The table below lists 11 point defects in crystals that contain silicon with their outward shift of the neighbours and gap between filled and empty levels, all calculated with PBEsol in VASP 6.6.1.

| crystal | crystal structure | defect | mean outward shift of neighbours (Å) | gap between filled and empty levels (eV) |
|---|---|---|---|---|
| Si2GeSn3N8 | Pm | Sn-on-Si antisite (site 2 of 2), cell of 28 atoms | 0.224 | 1.075 |
| Si3Ge4Sn3 | Cm | Sn-on-Ge antisite (next to 2 Ge, 1 Si and 1 Sn), cell of 30 atoms | 0.129 | 0.095 |
| Si2GeSnO8 | Pmmm | Ge-on-Si antisite (site 2 of 2), cell of 36 atoms | 0.072 | 2.154 |
| Si8GeSn3 | P31m | Ge-on-Si antisite (next to 1 Ge, 2 Si and 1 Sn), cell of 36 atoms | 0.039 | 0.000 |
| Co4Si3Ge | R3 | Si-on-Co antisite (next to 6 Co, 1 Ge and 6 Si), cell of 32 atoms | 0.020 | 0.000 |
| ZrSiTe | P4/nmm | Si vacancy, cell of 23 atoms | 0.016 | 0.000 |
| ZnSiN2 | R3m | N vacancy (next to 1 Si), cell of 27 atoms | 0.000 | 0.020 |
| WMo2Si6 | C222 | Mo vacancy, cell of 35 atoms | -0.072 | 0.000 |
| Si2GeN4 | Cc | Si-on-Ge antisite, cell of 28 atoms | -0.086 | 3.410 |
| SiGe2SnO8 | C2 | Si-on-Ge antisite, cell of 24 atoms | -0.119 | 3.025 |
| Si2GeSn | Pmm2 | Si vacancy (next to 4 Sn), cell of 23 atoms | -0.418 | 0.000 |

I could not find a consistent link between the gap between filled and empty levels and the outward shift of the neighbours in these data. The outward shift of the neighbours ranges from -0.418 Å for the Si vacancy in Si2GeSn up to 0.224 Å for the Sn-on-Si antisite in Si2GeSn3N8.